# Effective electron mass, formation energy, minimum direct gap and volume per atom of crystals that contain chlorine

The 12 crystals that contain chlorine in the table come with their effective electron mass, formation energy, minimum direct gap and volume per atom. These are PBE results from VASP.

```
crystal     structure  electron mass (mₑ)  formation energy (eV/atom)  minimum direct gap (eV)  volume per atom (Å³)
Ag3BrCl2        P-6m2                0.23                     -0.3969                      0.7                  23.3
Rb6IClO2       P4/mmm                0.32                     -1.2751                      0.5                  35.1
CsSrI2Cl       P4/mmm                0.35                     -1.9509                      4.1                  48.4
CsSrCl3            P1                0.43                     -2.3252                      5.2                  37.5
BaCdCl2F2        R-3m                0.45                     -2.0677                      3.0                  23.6
Na2HCl         P4/mbm                0.46                     -0.8579                      3.3                  18.9
Rb2SnCl6        Fm-3m                0.58                     -1.5153                      2.5                  31.5
CsKLaAgCl6      F-43m                0.63                     -1.8578                      3.6                  33.5
La3BiCl4O4       I4mm                0.78                     -2.7148                      4.1                  19.8
La3LuCl4O4       I4mm                0.96                     -3.1223                      4.2                  19.2
BaSrCl2F2        R-3m                1.09                     -3.0257                      3.9                  26.7
LaCuSbCl          R3m                1.36                     -0.6846                      1.5                  38.0
```

Of all entries, CsSrCl3 has the largest minimum direct gap, 5.2 eV. Rb6IClO2 has the smallest one, 0.5 eV. A higher formation energy mostly goes with a smaller minimum direct gap here. The tendency does not hold for CsSrCl3 compared with BaSrCl2F2. CsSrCl3 has the higher formation energy, -2.3252 eV/atom against -3.0257 eV/atom. Its minimum direct gap of 5.2 eV is still larger than the 3.9 eV of BaSrCl2F2. Another exception is Na2HCl compared with Rb2SnCl6. The higher formation energy belongs to Na2HCl, with -0.8579 eV/atom versus -1.5153 eV/atom for Rb2SnCl6. The minimum direct gap of Na2HCl is still larger, at 3.3 eV versus 2.5 eV for Rb2SnCl6. Averaged over the 3 crystals that contain strontium, the minimum direct gap is 4.4 eV. For the rest it is 2.6 eV. Measured volumes are usually a bit smaller than those from PBE. So densities from PBE are usually a bit too low.